## Point defects in crystals that contain titanium: calculated change in volume per atom, density of states near the Fermi level and distance to the site's neighbours

The table below lists the change in volume per atom, density of states near the Fermi level and distance to the site's neighbours of 11 point defects in crystals that contain titanium, all calculated with PBE in VASP.

<table>
<tr><th>crystal</th><th>crystal structure</th><th>defect</th><th>change in volume (%)</th><th>DOS within 0.4 eV of the Fermi level (states/eV per atom)</th><th>mean distance to neighbours (Å)</th></tr>
<tr><td>Ti2NiPtSi4</td><td>Pm</td><td>6.25% Bi</td><td>3.4</td><td>0.53</td><td>2.8449</td></tr>
<tr><td>TiTaW2Si4</td><td>Pmm2</td><td>6.25% Zn</td><td>0.1</td><td>0.48</td><td>2.8037</td></tr>
<tr><td>HfTi4CN4</td><td>R3m</td><td>25% Se</td><td>14.5</td><td>0.44</td><td>2.6730</td></tr>
<tr><td>ZrTi2N3</td><td>I4/mmm</td><td>Nb-doped, cell of 30 atoms</td><td>0.6</td><td>0.41</td><td>2.2378</td></tr>
<tr><td>Zr3HfTi2N6</td><td>Amm2</td><td>16.7% O</td><td>0.2</td><td>0.39</td><td>2.2951</td></tr>
<tr><td>Zr2TiN3</td><td>I4/mmm</td><td>Hf-doped, cell of 30 atoms</td><td>-0.3</td><td>0.39</td><td>2.2269</td></tr>
<tr><td>Ti3CN2</td><td>P-3m1</td><td>16.7% Mo</td><td>0.8</td><td>0.39</td><td>2.1849</td></tr>
<tr><td>Ti3Mo5N8</td><td>Pmm2</td><td>6.25% H</td><td>0.0</td><td>0.39</td><td>2.2167</td></tr>
<tr><td>TiTa3C4</td><td>Pm-3m</td><td>Mn-doped, cell of 32 atoms</td><td>-0.4</td><td>0.37</td><td>2.1916</td></tr>
<tr><td>HfTi2CN2</td><td>P3m1</td><td>12.5% Nb, +1% biaxial strain in the (0001) plane</td><td>0.4</td><td>0.35</td><td>2.2058</td></tr>
<tr><td>TiVO4</td><td>Cmmm</td><td>Al-doped, cell of 24 atoms</td><td>-2.3</td><td>0.35</td><td>1.9200</td></tr>
</table>

There is a general tendency for the density of states near the Fermi level to be higher where the distance to the site's neighbours is larger. One exception is HfTi2CN2 with 12.5% Nb: its distance to the site's neighbours of 2.2058 Å is larger than that of Ti3CN2 with 16.7% Mo (2.1849 Å), but its density of states near the Fermi level, 0.35 states/eV per atom, is lower than the 0.39 states/eV per atom of Ti3CN2 with 16.7% Mo.